Crystals of space group Imm2 that contain oxygen: maximum atomic spin moment, density of states near the Fermi level and degree of spin polarisation near the Fermi level

PBEsol calculations in VASP 6.6.1 give the maximum atomic spin moment, density of states near the Fermi level and degree of spin polarisation near the Fermi level of the 12 crystals of space group Imm2 that contain oxygen listed here.

| crystal | max. spin moment of an atom (μB) | DOS within 0.2 eV of the Fermi level (states/eV per atom) | degree of spin polarisation (%) |
|---|---|---|---|
| LiLaRu2O6 | 0.4 | 0.777 | 4.65 |
| KLaRu2O6 | 1.1 | 0.583 | 4.77 |
| NaLaRu2O6 | 0.8 | 0.720 | 7.49 |
| SrRu2PbO6 | 1.1 | 0.574 | 15.88 |
| SrRu2SnO6 | 0.7 | 0.644 | 31.96 |
| Zn2CuO3 | 0.5 | 0.601 | 54.18 |
| Zn4CuO5 | 0.5 | 0.398 | 69.99 |
| ZrRuSnPbO6 | 1.3 | 0.313 | 70.54 |
| KYCrO3 | 2.7 | 0.427 | 74.42 |
| SrZrFe2O6 | 2.6 | 0.530 | 76.07 |
| HfTiTaO6 | 0.7 | 0.574 | 91.35 |
| KYCoO3 | 0.9 | 0.553 | 96.04 |

Crystals with a higher density of states near the Fermi level mostly have a lower degree of spin polarisation near the Fermi level. Exceptions exist. For HfTiTaO6, the density of states near the Fermi level is 0.574 states/eV per atom and the degree of spin polarisation near the Fermi level 91.35 %, for Zn4CuO5 they are 0.398 states/eV per atom and 69.99 %, so the density of states near the Fermi level of HfTiTaO6 is higher while its degree of spin polarisation near the Fermi level is higher. The 3 crystals that contain lanthanum have a mean density of states near the Fermi level of 0.693 states/eV per atom, the others one of 0.513 states/eV per atom.